A look at crystals that contain aluminium through their Poisson's ratio and minimum optical phonon frequency

What follows is a table of 8 crystals that contain aluminium. For each, the Poisson's ratio and minimum optical phonon frequency come from calculations with MACE-MPA-0+D3(BJ), carried out in MACE.

```
crystal	structure	Poisson's ratio	min. optical phonon at Γ (cm⁻¹)
Al2SnO5	Pnma	0.29	-83.68
Mg2AlAgSe4	I-42m	0.37	36.46
Al2CdTe4	spinel	0.36	40.11
Al2Ga2Sb3P	Pm	0.30	52.34
AlGa4As5	I-4m2	0.30	59.62
Al2GaB2As5	Imm2	0.31	64.15
AlGa2AsP2	P3m1	0.30	65.72
Al4Sb3As	P-43m	0.31	68.10
```

The highest Poisson's ratio belongs to Mg2AlAgSe4 (0.37), while Al2SnO5 has the lowest (0.29). In this table, the Poisson's ratio and the minimum optical phonon frequency show no clear relation to each other. Of the crystals in the table, 4 contain gallium. Their mean Poisson's ratio is 0.30, against 0.33 for the others. If any phonon frequency in the table is negative, the structure has an imaginary mode. That is enough to say that the crystal is not stable in this form. These results say nothing about whether each crystal can be made in practice, and some of the crystals exist only as calculated structures.